Calculated volume per atom, density, density of states near the Fermi level and formation energy of crystals that contain sulfur

Using SIESTA 5.4.2 at the WC level, we obtained the volume per atom, density, density of states near the Fermi level and formation energy of 8 crystals that contain sulfur, as listed below.

| crystal | volume per atom (Å³) | density (g/cm³) | DOS within 0.2 eV of the Fermi level (states/eV per atom) | formation energy (eV/atom) |
|---|---|---|---|---|
| FeHS2 (Pnnm) | 11.617 | 4.323 | 0.37 | −0.452 |
| CaCuSO (Cmcm) | 14.859 | 4.238 | 0.59 | −1.511 |
| MgCuS2 (C2/m) | 17.029 | 3.705 | 0.42 | −0.756 |
| Zn3Te2S (P-3m1) | 20.739 | 6.451 | 0.31 | −0.248 |
| Pb2SO (Pmma) | 21.515 | 8.923 | 0.05 | −0.706 |
| Hg2SeS (R-3m) | 21.621 | 9.835 | 0.43 | −0.271 |
| Cd3Te2S (P-3m1) | 24.699 | 6.998 | 0.29 | −0.335 |
| TaSbS5 (I4mm) | 32.349 | 3.395 | 0.43 | −0.207 |

Among the crystals listed, the largest volume per atom is found for TaSbS5, at 32.349 Å³, while FeHS2 has the smallest, at 11.617 Å³. With few exceptions, the volume per atom is larger where the formation energy is higher. For FeHS2 and MgCuS2, the trend does not hold: the formation energy is −0.452 eV/atom for FeHS2 and −0.756 eV/atom for MgCuS2, whereas the volume per atom is 11.617 Å³ and 17.029 Å³, respectively, so the volume per atom of FeHS2 is smaller. In Zn3Te2S and Cd3Te2S we find one more exception: Zn3Te2S has the higher formation energy (−0.248 eV/atom vs. −0.335 eV/atom), while its volume per atom is smaller (20.739 Å³ vs. 24.699 Å³).